Mean nearest-neighbour distance, formation energy and density calculated for crystals that contain selenium

For 9 crystals that contain selenium, the mean nearest-neighbour distance, formation energy and density were obtained from PBEsol calculations carried out in Quantum ESPRESSO, and the results are compiled below. Unlike the other quantities, the mean atomic mass is fixed by the chemical formula and requires no calculation.

<table>
<tr><th>crystal</th><th>mean nearest-neighbour distance (Å)</th><th>formation energy (eV/atom)</th><th>mean atomic mass (u)</th><th>density (g/cm³)</th></tr>
<tr><td>Li6SeC (P-6m2)</td><td>2.1757</td><td>−0.24</td><td>17</td><td>2.117</td></tr>
<tr><td>Y2Nb2SeSN4 (P3m1)</td><td>2.1974</td><td>−1.46</td><td>53</td><td>5.910</td></tr>
<tr><td>Li2PdSe2 (Immm)</td><td>2.4733</td><td>−0.77</td><td>56</td><td>4.466</td></tr>
<tr><td>Bi2SeO2 (I4/mmm)</td><td>2.5062</td><td>−1.01</td><td>106</td><td>9.617</td></tr>
<tr><td>TiSe (Pnma)</td><td>2.5114</td><td>−1.21</td><td>63</td><td>6.259</td></tr>
<tr><td>ZnAg2GeTe2Se2 (P1)</td><td>2.5144</td><td>−0.19</td><td>96</td><td>5.939</td></tr>
<tr><td>TaNbTl6Se8 (P-43m)</td><td>2.6934</td><td>−0.51</td><td>133</td><td>7.471</td></tr>
<tr><td>Zr2HfTiSe8 (Pmm2)</td><td>2.6988</td><td>−0.95</td><td>87</td><td>6.569</td></tr>
<tr><td>GePb3Se4 (P4/mmm)</td><td>2.9138</td><td>−0.42</td><td>126</td><td>7.837</td></tr>
</table>

A broad positive correlation between mean nearest-neighbour distance and mean atomic mass is observed, with a larger mean nearest-neighbour distance mostly going together with a higher mean atomic mass. One counterexample is found in Zr2HfTiSe8, whose mean nearest-neighbour distance is larger than that of Bi2SeO2 (2.6988 Å against 2.5062 Å) while its mean atomic mass is lower (87 u against 106 u). The largest mean nearest-neighbour distance is found for GePb3Se4 (2.9138 Å), the smallest for Li6SeC (2.1757 Å).